Calculated band gap, formation energy, volume per atom and Debye temperature of crystals of space group Fm-3m

We computed the band gap, formation energy, volume per atom and Debye temperature of 7 crystals of space group Fm-3m with RPBE in SIESTA. The values are listed below.

```
crystal     band gap (eV)  formation energy (eV/atom)  volume per atom (Å³)  elastic Debye temperature (K)
Ba2NbAlO6           2.883                     -2.8739                  13.3                            538
Rb2CdHgF6           2.105                     -2.4708                  19.5                            242
Cs2NaLaCl6          4.547                     -2.4119                  36.3                            172
Cs2LiLaCl6          4.385                     -2.3936                  33.5                            169
Cs2LaAgCl6          3.563                     -2.1126                  35.7                            137
HfNbCl6             0.000                     -1.4039                  30.3                            295
TiNbCl6             0.000                     -1.3670                  28.7                            344
```

The Debye temperature is highest for Ba2NbAlO6 (538 K) and lowest for Cs2LaAgCl6 (137 K). In most cases, a higher Debye temperature goes together with a smaller volume per atom. Cs2NaLaCl6 is an exception to this trend: its Debye temperature is higher than that of Cs2LiLaCl6 (172 K against 169 K), yet its volume per atom is larger (36.3 Å³ against 33.5 Å³). If the table is split into the 3 crystals that contain niobium and the others, the mean Debye temperature is 392 K for the first group and 180 K for the second.